Crystals that contain zinc: band gap, mean nearest-neighbour distance and formation energy

For 8 crystals that contain zinc, the band gap, mean nearest-neighbour distance and formation energy were calculated with optB88-vdW, using CP2K. The results are collected in the table that follows.

```
crystal                band gap (eV)  mean nearest-neighbour distance (Å)  formation energy (eV/atom)
SrCaZnN2 (Cmcm)                0.810                               2.1006                      -0.863
ZnHgPb6Se8 (P2/m)              0.643                               2.8126                      -0.524
LiZnAs (half-Heusler)          0.390                               2.5956                      -0.545
Zn2SiGeAs4 (I-4)               0.237                               2.4403                      -0.172
ZnPt3 (Cu3Au type)             0.000                               2.7866                      -0.311
ZnGeS2 (P4mm)                  0.000                               2.4663                      -0.312
Zn2Ru4GeSn (P4/mmm)            0.000                               2.6578                       0.122
Zn2Si2C3 (R3m)                 0.000                               1.9269                       0.467
```

Separating out the 3 crystals that contain germanium gives an average band gap of 0.079 eV for this group and 0.369 eV for all others. Crystals with a higher formation energy tend, on the whole, to have a smaller band gap. One departure from the rule concerns Zn2SiGeAs4 and ZnGeS2. Although Zn2SiGeAs4 has the higher formation energy (-0.172 eV/atom, compared with -0.312 eV/atom), its band gap of 0.237 eV is larger than the 0.000 eV of ZnGeS2.